### Ionisation energy and minimum direct gap of films with (110) faces

This entry lists 17 films with (110) faces together with their ionisation energy and minimum direct gap, which I obtained from HSE06 calculations in VASP.

| crystal | crystal structure | film | ionisation energy (eV) | minimum direct gap (eV) |
|---|---|---|---|---|
| AlWO4(110) | C2/m | 4.8 Å | 5.72 | 2.20 |
| MgZnSe2(110) | I-42d | 8.2 Å | 6.65 | 3.36 |
| SiO2(110) | rutile | 8.9 Å | 8.99 | 5.63 |
| SnS2(110) | I-42d | 10.1 Å | 7.32 | 2.73 |
| La2SeNF(110) | C2/m | 15.1 Å | 4.92 | 3.10 |
| AlInP2(110) | I-42d | 4.0 Å | 6.24 | 2.94 |
| GaAlSb2(110) | I-42d | 13.0 Å | 5.03 | 1.59 |
| ZnBeTe2(110) | I-42d | 4.1 Å | 6.11 | 3.49 |
| ZrO2(110) | P2_1/c | 10.9 Å | 6.86 | 5.32 |
| YTaO4(110) | C2/c | 14.2 Å | 6.27 | 5.20 |
| Sr2ZnAsP(110) | Cmc2_1 | 8.2 Å | 3.33 | 1.65 |
| CuBSe2(110) | I-42d | 9.3 Å | 5.84 | 2.28 |
| Mg3BN3(110) | P4/mmm | 6.5 Å | 4.45 | 2.16 |
| HC2N3(110) | Cmc2_1 | 7.7 Å | 7.45 | 4.82 |
| Ba4P2O(110) | Cmce | 16.2 Å | 2.81 | 1.54 |
| Pb3TeSe2(110) | P2/m | 7.6 Å | 5.19 | 1.35 |
| Sr2MgSb2(110) | Cmc2_1 | 9.2 Å | 3.35 | 1.22 |

The largest minimum direct gap here belongs to SiO2(110), at 5.63 eV. At the other end is Sr2MgSb2(110), with 1.22 eV. There is a tendency for the minimum direct gap to be larger in crystals whose ionisation energy is higher, but it does not hold for every pair. An exception I find is SnS2(110), whose ionisation energy (7.32 eV) is higher than that of ZnBeTe2(110) (6.11 eV) while its minimum direct gap (2.73 eV) is smaller than that of ZnBeTe2(110) (3.49 eV). The ionisation energy hardly differs between AlInP2(110) (6.24 eV) and YTaO4(110) (6.27 eV), while the minimum direct gap does, 2.94 eV against 5.20 eV.